Computed cohesive energy, heat capacity at 300 K and Grüneisen parameter of crystals that contain gallium

We compute the cohesive energy, heat capacity at 300 K and Grüneisen parameter of 6 crystals that contain gallium with r2SCAN, using VASP 6.6.1, and collect the results in the table.

| crystal | cohesive energy (eV/atom) | isobaric heat capacity at 300 K (J/(K·mol of atoms)) | Grüneisen parameter at 300 K |
|---|---|---|---|
| GaSb (zinc blende) | 2.915 | 23.9 | 0.805 |
| GaAs (zinc blende) | 3.311 | 23.3 | 0.811 |
| GaP (wurtzite) | 3.627 | 21.8 | 0.731 |
| GaP (zinc blende) | 3.637 | 21.8 | 0.735 |
| GaN (rock salt) | 3.967 | 20.2 | 2.459 |
| GaN (zinc blende) | 4.424 | 17.5 | 0.836 |

The cohesive energy reaches its maximum for GaN (zinc blende) (4.424 eV/atom) and its minimum for GaSb (2.915 eV/atom). A higher heat capacity at 300 K tends to go with a lower cohesive energy in this set. The cohesive energy drops at every step of the series GaN (zinc blende) 4.424 eV/atom, GaP (zinc blende) 3.637 eV/atom, GaAs 3.311 eV/atom, GaSb 2.915 eV/atom.